We report the density, mean nearest-neighbour distance and density of states near the Fermi level of 16 crystals of space group Pmm2. All values were computed with r2SCAN+rVV10 in VASP 6.6.1.

```
crystal     density (g/cm³)  mean nearest-neighbour distance (Å)  DOS within 0.2 eV of the Fermi level (states/eV per atom)
VWSi2                   8.7                                 2.49                                                        0.5
TaSiC2                  8.4                                 1.82                                                        0.3
InBSbAs                 5.9                                 2.28                                                        0.4
BaPbAsCl                5.8                                 3.00                                                        0.2
Ta2ReMoP4              10.7                                 2.46                                                        0.5
Al3Ir                   8.0                                 2.65                                                        0.2
Nb3AlPtMo3             10.0                                 2.60                                                        1.1
Ga2TeI2O                5.9                                 2.54                                                        0.1
CuRu3                  11.6                                 2.58                                                        1.2
TlMo2BiO6               8.9                                 2.10                                                        0.3
La2WMoN6                8.0                                 2.02                                                        0.1
Ag3Sb                   9.5                                 2.91                                                        0.3
Zr2HfTiSi4              6.3                                 2.66                                                        0.4
TaRuP2                  9.9                                 2.45                                                        0.5
GePb3C4                 9.1                                 2.06                                                        0.3
IrRu3                  15.1                                 2.65                                                        0.8
```

IrRu3 has the highest density in the table, at 15.1 g/cm³. BaPbAsCl has the lowest, at 5.8 g/cm³. We observe a positive trend between the density and the density of states near the Fermi level. Exceptions may occur.

An exception appears for TaSiC2 and InBSbAs. Their densities are 8.4 g/cm³ and 5.9 g/cm³, so the density of TaSiC2 is higher. Their densities of states near the Fermi level are 0.3 states/eV per atom and 0.4 states/eV per atom, so the density of states near the Fermi level of TaSiC2 is lower. For the 3 crystals that contain ruthenium, the density averages 12.2 g/cm³. For the others, it averages 8.1 g/cm³. Nb3AlPtMo3 and TaRuP2 have nearly the same density, at 10.0 g/cm³ and 9.9 g/cm³. Their densities of states near the Fermi level differ clearly, at 1.1 states/eV per atom and 0.5 states/eV per atom.